**Calculated mean nearest-neighbour distance, minimum optical phonon frequency and density of crystals that contain tantalum**

In the table that follows, 15 crystals that contain tantalum are listed together with their mean nearest-neighbour distance, minimum optical phonon frequency and density. These values were not measured but calculated, with PET-OMAD-S in UPET 0.3.1. Unlike the other columns, the mean atomic mass was not calculated but taken from the chemical formula.

```json
[
  {"crystal": "TiTaCN", "structure": "P3m1", "mean atomic mass (u)": 63.71, "mean nearest-neighbour distance (Å)": 2.19, "min. optical phonon at Γ (cm⁻¹)": 162, "density (g/cm³)": 10.03},
  {"crystal": "TaAlSiC", "structure": "R3m", "mean atomic mass (u)": 62.01, "mean nearest-neighbour distance (Å)": 2.24, "min. optical phonon at Γ (cm⁻¹)": 158, "density (g/cm³)": 7.92},
  {"crystal": "TaN", "structure": "I4_1md", "mean atomic mass (u)": 97.48, "mean nearest-neighbour distance (Å)": 2.21, "min. optical phonon at Γ (cm⁻¹)": 136, "density (g/cm³)": 15.19},
  {"crystal": "YTaS2", "structure": "R-3m", "mean atomic mass (u)": 83.49, "mean nearest-neighbour distance (Å)": 2.56, "min. optical phonon at Γ (cm⁻¹)": -52, "density (g/cm³)": 7.93},
  {"crystal": "La3Ta2N3O4", "structure": "I-4m2", "mean atomic mass (u)": 73.72, "mean nearest-neighbour distance (Å)": 2.16, "min. optical phonon at Γ (cm⁻¹)": -41, "density (g/cm³)": 8.72},
  {"crystal": "HfTaCN", "structure": "P4/mmm", "mean atomic mass (u)": 96.36, "mean nearest-neighbour distance (Å)": 2.23, "min. optical phonon at Γ (cm⁻¹)": 131, "density (g/cm³)": 14.31},
  {"crystal": "Ta4WC5", "structure": "C2/m", "mean atomic mass (u)": 96.77, "mean nearest-neighbour distance (Å)": 2.19, "min. optical phonon at Γ (cm⁻¹)": -53, "density (g/cm³)": 14.86},
  {"crystal": "TaRu3C4", "structure": "Cmmm", "mean atomic mass (u)": 66.53, "mean nearest-neighbour distance (Å)": 2.13, "min. optical phonon at Γ (cm⁻¹)": -209, "density (g/cm³)": 11.06},
  {"crystal": "Li2TaVS6", "structure": "R3", "mean atomic mass (u)": 43.81, "mean nearest-neighbour distance (Å)": 2.32, "min. optical phonon at Γ (cm⁻¹)": -52, "density (g/cm³)": 4.13},
  {"crystal": "Ta3SiB2", "structure": "P-3m1", "mean atomic mass (u)": 98.76, "mean nearest-neighbour distance (Å)": 2.31, "min. optical phonon at Γ (cm⁻¹)": 83, "density (g/cm³)": 12.13},
  {"crystal": "ZrTaSi2", "structure": "Amm2", "mean atomic mass (u)": 82.09, "mean nearest-neighbour distance (Å)": 2.63, "min. optical phonon at Γ (cm⁻¹)": 49, "density (g/cm³)": 8.26},
  {"crystal": "LiTaO3", "structure": "Cmcm", "mean atomic mass (u)": 47.18, "mean nearest-neighbour distance (Å)": 1.90, "min. optical phonon at Γ (cm⁻¹)": 81, "density (g/cm³)": 5.65},
  {"crystal": "Ta4V6SiGe", "structure": "P-3m1", "mean atomic mass (u)": 94.18, "mean nearest-neighbour distance (Å)": 2.57, "min. optical phonon at Γ (cm⁻¹)": 89, "density (g/cm³)": 10.84},
  {"crystal": "Ti2TaRu3", "structure": "P4/mmm", "mean atomic mass (u)": 96.65, "mean nearest-neighbour distance (Å)": 2.66, "min. optical phonon at Γ (cm⁻¹)": 94, "density (g/cm³)": 11.01},
  {"crystal": "ZrTa2", "structure": "Fmmm", "mean atomic mass (u)": 151.04, "mean nearest-neighbour distance (Å)": 2.81, "min. optical phonon at Γ (cm⁻¹)": 47, "density (g/cm³)": 13.33}
]
```

The minimum optical phonon frequency and the mean nearest-neighbour distance did not show any clear connection here. The minimum optical phonon frequency ranged from -209 cm⁻¹ for TaRu3C4 to 162 cm⁻¹ for TiTaCN.

Negative values in the phonon table were read as imaginary frequencies. Where one appeared, the structure was taken to be unstable in the form considered.